For 15 point defects in crystals that contain palladium we computed the density of states near the Fermi level and substitution energy with PBEsol in GPAW 26.7.0, and the results are collected in the table.

\begin{tabular}{lrrrr}
\hline
crystal & crystal structure & defect & DOS within 0.4 eV of the Fermi level (states/eV per atom) & substitution energy (eV) \\
\hline
Pd6Si2Ge & P-62m & Li-doped, cell of 27 atoms & 0.182 & -0.194 \\
CaPd3O4 & Pm-3n & F-doped, cell of 32 atoms & 0.226 & 0.166 \\
Al3Pd2 & C2/m & Ag-doped, −1.5\% biaxial strain in the (11-20) plane, cell of 30 atoms & 0.242 & 1.705 \\
PdPtSiGe & P2\_1/m & Ga-doped, cell of 32 atoms & 0.261 & -0.562 \\
LiGa2Pd & Heusler & Co-doped, cell of 32 atoms & 0.269 & 0.895 \\
Li2CdPd & Heusler & Sb-doped, cell of 32 atoms & 0.281 & -0.195 \\
PdSi & Pnma & Au-doped, cell of 32 atoms & 0.286 & 1.454 \\
NiPdSiGe & P2\_1 & Pt-doped, cell of 32 atoms & 0.333 & -0.122 \\
PdPtSi & I-4m2 & Au-doped, cell of 24 atoms & 0.423 & 1.396 \\
TiPdSi2 & Pmn2\_1 & Ge-doped, cell of 32 atoms & 0.457 & 0.390 \\
Pd2As & P-62m & P-doped, cell of 27 atoms & 0.510 & -0.213 \\
LiGaPdCl6 & P-31c & Co-doped, cell of 36 atoms & 0.524 & 1.602 \\
PdSe2 & Pa-3 & Cu-doped, cell of 24 atoms & 0.564 & 0.486 \\
PdIrGe & P4/nmm & Al-doped, cell of 24 atoms & 0.715 & -0.348 \\
BaPd5 & P6/mmm & Cs-doped, cell of 36 atoms & 0.904 & 2.987 \\
\hline
\end{tabular}

The highest density of states near the Fermi level belongs to Cs-doped BaPd5 (0.904 states/eV per atom), the lowest density of states near the Fermi level to Li-doped Pd6Si2Ge (0.182 states/eV per atom). We looked for a trend between the substitution energy and the density of states near the Fermi level here and found none worth stating. All defects here carry no charge. Their energies are given for atoms exchanged with the pure elements.